## Crystals that contain silver: elastic constant C13 and shear modulus

The table below holds 17 crystals that contain silver. Its columns give the elastic constant C13 and shear modulus. The values come from calculations with r2SCAN in the unnamed plane-wave code.

| crystal | C13 (GPa) | shear modulus (GPa) |
|---|---|---|
| TiGa2Ag (I-4m2) | 76.8 | 45 |
| AlCuAg2 (P3m1) | 78.7 | 36 |
| LiAgO (I4/mmm) | 42.8 | 25 |
| ZnAg2SiSe4 (I-4) | 50.2 | 16 |
| AlCu2AgTe4 (I-42m) | 49.5 | 10 |
| TiAgPt2 (P-6m2) | 122.7 | 45 |
| NiAgSn2 (P-3m1) | 64.1 | 37 |
| CuAg2Sn (I-4m2) | 92.9 | 20 |
| ZrAg (P4/nmm) | 95.0 | 51 |
| TiAl2Ag (I-4m2) | 80.7 | 55 |
| TaAg4 (I4/m) | 125.0 | 36 |
| GaInAg2Se4 (I-4) | 47.8 | 15 |
| YAgSi (P-62m) | 64.6 | 59 |
| NiAgIr2 (P4/mmm) | 200.2 | 88 |
| CuAgSn (I4/mmm) | 69.5 | 17 |
| Al4Ni3Ag (P4/mmm) | 136.0 | 69 |
| InAgSe2 (P-4m2) | 45.4 | 14 |

NiAgIr2 has the highest shear modulus here, 88 GPa. AlCu2AgTe4 has the lowest, 10 GPa. A higher elastic constant C13 usually means a higher shear modulus in this table. The link is a tendency, not an exact one. Compare TaAg4 with YAgSi. The elastic constant C13 of TaAg4 is higher, 125.0 GPa against 64.6 GPa. But the shear modulus of TaAg4 is lower, 36 GPa against 59 GPa. Likewise, compare CuAg2Sn with NiAgSn2. The elastic constant C13 of CuAg2Sn is 92.9 GPa, and that of NiAgSn2 is 64.1 GPa. The higher elastic constant C13 belongs to CuAg2Sn. The shear modulus of CuAg2Sn is nevertheless lower, with 20 GPa against 37 GPa. The 3 crystals that contain nickel have a mean shear modulus of 65 GPa. The others have a mean of 32 GPa. Keep one limit in mind. Such calculations cannot show that every crystal here can be made. Some have only been described on paper.